For each of 10 sheets that contain arsenic, the workflow calculated the layer spacing and mean nearest-neighbour distance with PET-OMat-S+D3(BJ), using UPET. The results are collected in the following table.

| crystal | form | layer spacing (Å) | mean nearest-neighbour distance (Å) |
|---|---|---|---|
| GaAsP2 | 2 layers | 5.9562 | 2.3417 |
| ZrAsBr | turned 180°, As over Br | 6.7588 | 2.6916 |
| As2Te3 | 2 layers | 7.0286 | 2.7345 |
| Cd2AsBr | 2 layers | 7.1329 | 2.6482 |
| Cd2AsI | turned 180°, I over As | 7.8848 | 2.6891 |
| SiPbAs2 | 2 layers | 8.7047 | 2.4614 |
| SbAsTeSe2 | 2 layers | 9.3733 | 2.7795 |
| ScAsTeSe2 | 2 layers | 9.4134 | 2.7165 |
| Sb2As2Te5Se | 2 layers | 9.7535 | 2.8418 |
| BiAsTeSe2 | turned 180°, Te over Se | 10.4961 | 2.8300 |

Across the table, crystals with a larger mean nearest-neighbour distance mostly have a larger layer spacing as well, although the link is not strict. One exception is ZrAsBr compared with SiPbAs2. Although the mean nearest-neighbour distance of ZrAsBr is larger, at 2.6916 Å against 2.4614 Å, its layer spacing of 6.7588 Å is smaller than the 8.7047 Å of SiPbAs2. Likewise, As2Te3 has a larger mean nearest-neighbour distance than Cd2AsI (2.7345 Å against 2.6891 Å), and still the layer spacing of As2Te3 is smaller, with 7.0286 Å compared with 7.8848 Å. A similar mean nearest-neighbour distance, 2.7345 Å for As2Te3 and 2.7165 Å for ScAsTeSe2, does not lead to a similar layer spacing here: the values are 7.0286 Å and 9.4134 Å.